A table of mean nearest-neighbour distance and density of states near the Fermi level for films with (11-20) faces that contain tin

The table lists mean nearest-neighbour distance and density of states near the Fermi level for 8 films with (11-20) faces that contain tin. All values were obtained from PBEsol calculations in Quantum ESPRESSO.

\begin{tabular}{lrrrr}
\hline
crystal & crystal structure & film & mean nearest-neighbour distance (Å) & DOS within 0.2 eV of the Fermi level (states/eV per atom) \\
\hline
SnPb(11-20) & R-3m & 5.1 Å & 3.207 & 0.786 \\
SnBi(11-20) & – & 9 Å, Sn at the surface & 3.053 & 0.539 \\
SiSn(11-20) & NiAs type & 7.6 Å & 2.741 & 0.528 \\
CuAuSn2(11-20) & P-3m1 & 8.5 Å & 2.647 & 0.440 \\
CuPtSn2(11-20) & P-3m1 & 8.2 Å & 2.632 & 0.541 \\
AlAu2Sn(11-20) & P-6m2 & 4.1 Å & 2.594 & 0.406 \\
GeSnPbC(11-20) & P3m1 & 6.1 Å & 2.191 & 0.518 \\
SnGeSiC(11-20) & P3m1 & 5.6 Å & 2.045 & 0.323 \\
\hline
\end{tabular}

- In general, density of states near the Fermi level and mean nearest-neighbour distance rise together in this set.
- For CuPtSn2(11-20) and SiSn(11-20), the trend is reversed: 0.541 states/eV per atom against 0.528 states/eV per atom in density of states near the Fermi level, but 2.632 Å against 2.741 Å in mean nearest-neighbour distance, so the mean nearest-neighbour distance of CuPtSn2(11-20) is smaller.
- Among all entries, SnPb(11-20) has the highest density of states near the Fermi level at 0.786 states/eV per atom, while SnGeSiC(11-20) has the lowest at 0.323 states/eV per atom.
- Nearly the same density of states near the Fermi level (0.528 states/eV per atom, 0.518 states/eV per atom) does not imply similar mean nearest-neighbour distance, as SiSn(11-20) (2.741 Å) and GeSnPbC(11-20) (2.191 Å) show.